This table contains 8 crystals of space group C2/m with their minimum direct gap and effective electron mass, calculated with optB88-vdW in VASP. The calculations use structures previously relaxed with PBEsol. The mean atomic mass listed for each crystal follows directly from its formula.

```
crystal    mean atomic mass (u)  minimum direct gap (eV)  electron mass (mₑ)
ScGaO3                    32.54                     4.13                 1.2
Lu2C2O7                   44.18                     4.34                 1.0
Sr2ZrHfO6                 54.09                     3.97                 0.6
LuAl2GaO6                 39.47                     3.82                 0.4
Lu2Sn2O7                  63.58                     2.74                 0.4
Al2O3                     20.39                     4.99                 0.4
Sc3Al2N5                  25.89                     1.48                 0.3
Lu2Pb2O7                  79.67                     1.20                 0.3
```

Crystals with a larger minimum direct gap tend to have a larger effective electron mass. Al2O3 departs from the tendency relative to ScGaO3: minimum direct gap 4.99 eV against 4.13 eV, effective electron mass 0.4 mₑ against 1.2 mₑ. Its effective electron mass is thus smaller although its minimum direct gap is larger. The 3 crystals that contain aluminium have a mean effective electron mass of 0.4 mₑ. For the others, the mean is 0.7 mₑ.